This table holds the maximum gap near the Fermi level, distance to the site's neighbours and change in volume per atom that I calculated for 9 bromine-doped crystals. The calculations were done with r2SCAN+D3(BJ) in VASP.

| crystal | crystal structure | defect | max. gap near the Fermi level (eV) | mean distance to neighbours (Å) | change in volume (%) |
|---|---|---|---|---|---|
| W2Te2SeS | P3m1 | Br-doped, cell of 24 atoms | 0.425 | 2.63 | −0.2 |
| Se | P3_121 | Br-doped, cell of 27 atoms | 0.498 | 2.64 | 0.0 |
| WSeS | P-3m1 | Br-doped, cell of 24 atoms | 0.451 | 2.65 | 0.2 |
| W2SeS3 | P3m1 | Br-doped, cell of 36 atoms | 0.288 | 2.66 | 0.0 |
| W2TeSe2S | P3m1 | Br-doped, cell of 24 atoms | 0.344 | 2.67 | 0.7 |
| HfSeS | P3m1 | Br-doped, cell of 27 atoms | 1.156 | 2.80 | −0.2 |
| ZrHf2Se4S2 | Cm | Br-doped, cell of 27 atoms | 1.016 | 2.81 | 0.6 |
| SnS2 | CdI2 type | Br-doped, cell of 27 atoms | 1.756 | 2.86 | 2.9 |
| Sn2SeS3 | P3m1 | Br-doped, cell of 24 atoms | 0.866 | 2.86 | 2.0 |

Crystals with a larger distance to the site's neighbours mostly have a larger change in volume per atom as well. Br-doped HfSeS and Br-doped WSeS are an exception. Br-doped HfSeS has the larger distance to the site's neighbours (2.80 Å against 2.65 Å). Yet its change in volume per atom is smaller, at −0.2 % against 0.2 %.